This table contains calculated values of the transverse speed of sound, volume per atom, elastic constant C13 and Poisson's ratio for 7 crystals that contain tantalum. The calculations were made with PET-OMat-S in UPET 0.3.1.

```
crystal	structure	transverse speed of sound (km/s)	volume per atom (Å³)	C13 (GPa)	Poisson's ratio
TiTaAlW	P4mm	2.71	16.628	117.68	0.2910
TiTaMo	P3m1	2.15	16.876	136.91	0.3696
Ta4NbC4	I4/m	3.53	12.332	137.54	0.2557
Ta3Co7W3	R3m	2.73	13.217	144.26	0.2997
ZrTa2Nb2WN6	P-6	3.85	11.770	151.89	0.2627
Ta2NbCN2	P-6m2	3.99	11.194	163.05	0.2411
HfTa2C3	P-3m1	3.71	11.610	176.48	0.2251
```

Among the crystals listed, the Poisson's ratio is highest for TiTaMo at 0.3696 and lowest for HfTa2C3 at 0.2251. Crystals with a higher Poisson's ratio tend to have a larger volume per atom as well. Ta3Co7W3 does not follow this tendency. Compared with TiTaAlW, it has the higher Poisson's ratio (0.2997 against 0.2910), but the smaller volume per atom (13.217 Å³ against 16.628 Å³). Crystals that contain carbon, 3 in number, have a mean Poisson's ratio of 0.2406. For the others the mean is 0.3057.